The following table lists 6 crystals that contain indium together with their density, volume per atom and maximum atomic spin moment, values that were obtained from AM05 calculations carried out in VASP 6.6.1.

| crystal | density (g/cm³) | volume per atom (Å³) | max. spin moment of an atom (μB) |
|---|---|---|---|
| In2Co6CN (Fm-3m) | 9.34 | 10.8 | 0.70 |
| In2NiS4 (spinel) | 4.93 | 20.0 | 0.80 |
| Co3InN (Pm-3m) | 9.37 | 10.8 | 0.84 |
| AlInFe6C2 (Fm-3m) | 7.82 | 10.6 | 1.10 |
| CrInCN (P4/mmm) | 7.19 | 11.1 | 2.73 |
| MnInNiSn (F-43m) | 8.35 | 17.3 | 3.55 |

The maximum atomic spin moment offers little guidance as to the volume per atom here, since the two show no clear connection across the table.